**The effective electron mass and effective hole mass of crystals of space group P3m1**

The table below lists the effective electron mass and effective hole mass of 13 crystals of space group P3m1, all calculated with LAK in VASP.

| crystal | electron mass (mₑ) | hole mass (mₑ) |
|---|---|---|
| BaTiO3 | 1.733 | 3.38 |
| HfTi2SiC4 | 0.737 | 1.55 |
| BaTiS3 | 1.221 | 1.04 |
| GaCuS2 | 0.273 | 0.88 |
| GaAlN2 | 0.254 | 0.74 |
| ScInBN3 | 0.408 | 0.66 |
| MgZn2SeS2 | 0.215 | 0.46 |
| AlIn2N3 | 0.137 | 0.43 |
| Zn2Hg2SeS3 | 0.105 | 0.30 |
| Zn2TeSe | 0.143 | 0.29 |
| In2BN3 | 0.107 | 0.29 |
| CaMg2BiP | 0.388 | 0.23 |
| Al2InSb3 | 0.067 | 0.15 |

For the effective electron mass, the extremes are BaTiO3 (1.733 mₑ) and Al2InSb3 (0.067 mₑ), the former being the largest and the latter the smallest. The effective hole mass and the effective electron mass tend to rise together: a larger effective hole mass mostly goes with a larger effective electron mass. One case running against this is AlIn2N3, whose effective hole mass (0.43 mₑ) exceeds that of CaMg2BiP (0.23 mₑ) while its effective electron mass (0.137 mₑ) is smaller than that of CaMg2BiP (0.388 mₑ). If we separate out the 3 crystals that contain titanium, their mean effective electron mass comes to 1.230 mₑ, compared with 0.210 mₑ for the rest.